Using SIESTA with PBE, we computed the ionisation energy, minimum direct gap and electron affinity of 6 films that contain gallium. The table gives the values. The crystal structures had been relaxed with r2SCAN before these calculations.

```
crystal            crystal structure    film  ionisation energy (eV)  minimum direct gap (eV)  electron affinity (eV)
AlGaO3(010)                       Cc  11.2 Å                    7.01                    3.144                    3.91
AlGa2Sb2As(11-20)               P3m1   4.2 Å                    4.93                    1.615                    3.44
GaSb(110)                zinc blende   8.8 Å                    4.42                    1.076                    3.77
Al4GaSb4As(010)                   Cm   8.7 Å                    4.74                    0.897                    3.86
AlGaIn4As6(010)                   Cm  18.9 Å                    4.74                    0.631                    4.11
GaInBiAs(11-20)                  R3m  11.0 Å                    4.26                    0.408                    3.85
```

Crystals with a larger minimum direct gap mostly had a higher ionisation energy as well, though not in every case. The trend did not hold for GaSb(110) and AlGaIn4As6(010): GaSb(110) had the larger minimum direct gap (1.076 eV, against 0.631 eV for AlGaIn4As6(010)), but its ionisation energy, 4.42 eV, was lower than that of AlGaIn4As6(010), 4.74 eV. AlGaO3(010) came out with the highest ionisation energy, 7.01 eV, while GaInBiAs(11-20) had the lowest ionisation energy, 4.26 eV.